## The volume per atom, band gap and density of crystals of space group R-3m that contain oxygen

For this report I calculated the volume per atom, band gap and density of 10 crystals of space group R-3m that contain oxygen with PBE, using VASP, and the results are collected in the table.

```json
[
  {"crystal": "NiAg2O2", "volume per atom (Å³)": 12.4, "band gap (eV)": 0.0, "density (g/cm³)": 8.2},
  {"crystal": "AuPO2", "volume per atom (Å³)": 13.4, "band gap (eV)": 0.0, "density (g/cm³)": 8.0},
  {"crystal": "BaSrHfSnO6", "volume per atom (Å³)": 14.4, "band gap (eV)": 2.7, "density (g/cm³)": 7.1},
  {"crystal": "KTlO2", "volume per atom (Å³)": 16.4, "band gap (eV)": 0.9, "density (g/cm³)": 7.0},
  {"crystal": "Zn2GaIn3O8", "volume per atom (Å³)": 12.7, "band gap (eV)": 1.3, "density (g/cm³)": 6.3},
  {"crystal": "Mg3Cd2O5", "volume per atom (Å³)": 11.2, "band gap (eV)": 1.6, "density (g/cm³)": 5.6},
  {"crystal": "BeAg4O6", "volume per atom (Å³)": 14.8, "band gap (eV)": 0.0, "density (g/cm³)": 5.5},
  {"crystal": "RbLaO2", "volume per atom (Å³)": 20.2, "band gap (eV)": 3.5, "density (g/cm³)": 5.3},
  {"crystal": "Ba3Nb2O8", "volume per atom (Å³)": 17.8, "band gap (eV)": 4.6, "density (g/cm³)": 5.2},
  {"crystal": "Ti2O3", "volume per atom (Å³)": 23.5, "band gap (eV)": 0.6, "density (g/cm³)": 2.0}
]
```

When I compared the density with the volume per atom, a higher density was most of the time linked to a smaller volume per atom. For AuPO2 and Mg3Cd2O5, the relation is reversed. The density of AuPO2 is higher (8.0 g/cm³ against 5.6 g/cm³), but its volume per atom is larger (13.4 Å³ against 11.2 Å³). I found that AuPO2 is the denser crystal even though its atoms take up more room than those of Mg3Cd2O5. This is because the mean atomic mass of AuPO2 is 64.99 u, while that of Mg3Cd2O5 is 37.77 u. As density is mean atomic mass over volume per atom, the heavier atoms are the reason. BaSrHfSnO6 and Zn2GaIn3O8 also do not follow the pattern. With 7.1 g/cm³, BaSrHfSnO6 has the higher density of the two (Zn2GaIn3O8 has 6.3 g/cm³), but its volume per atom is larger: 14.4 Å³ for BaSrHfSnO6 and 12.7 Å³ for Zn2GaIn3O8. Density is the mean atomic mass divided by the volume per atom. For BaSrHfSnO6 the mean atomic mass is 61.81 u, and for Zn2GaIn3O8 it is 48.07 u. This is why BaSrHfSnO6 is denser than Zn2GaIn3O8, even though its volume per atom is larger. Of all the crystals in the table, Ti2O3 has the largest volume per atom (23.5 Å³) and Mg3Cd2O5 the smallest (11.2 Å³).